The table lists 9 point defects in crystals that contain germanium. For each, it gives the maximum atomic spin moment and maximum gap near the Fermi level. All values were calculated with rSCAN in VASP. A separate method was used for the structures. They were relaxed with r2SCAN first.

```
crystal       crystal structure                                      defect  max. spin moment of an atom (μB)  max. gap near the Fermi level (eV)
MgGeO3                      R-3                  Mn-doped, cell of 40 atoms                              4.50                               2.301
Ge3N4                      P31c  Ge vacancy (site 2 of 2), cell of 27 atoms                              0.66                               0.965
Ge3SnO8                      P2  Ge vacancy (site 1 of 3), cell of 23 atoms                              0.64                               1.503
GeSn3O8                     R-3                Sn vacancy, cell of 23 atoms                              0.63                               0.741
SiGeO4                   P2_1/c                Ge vacancy, cell of 35 atoms                              0.60                               3.270
Ge2SiN4                   I-42d                Si vacancy, cell of 27 atoms                              0.56                               1.399
SiGe2SnO8                  Cmmm                Ge vacancy, cell of 23 atoms                              0.53                               2.372
HfSi2Ge2SnN8                 P1  Ge vacancy (site 1 of 2), cell of 27 atoms                              0.51                               0.905
Mg2SiGeN4                    Pc                                     12.5% S                              0.13                               2.644
```

- There is no clear trend between the maximum gap near the Fermi level and the maximum atomic spin moment. High and low values are mixed.
- Group the crystals by whether they contain silicon. The 5 that do average 0.47 μB in maximum atomic spin moment. The others average 1.61 μB.
- Among these crystals, Mn-doped MgGeO3 has the largest maximum atomic spin moment. Mg2SiGeN4 with 12.5% S has the smallest one.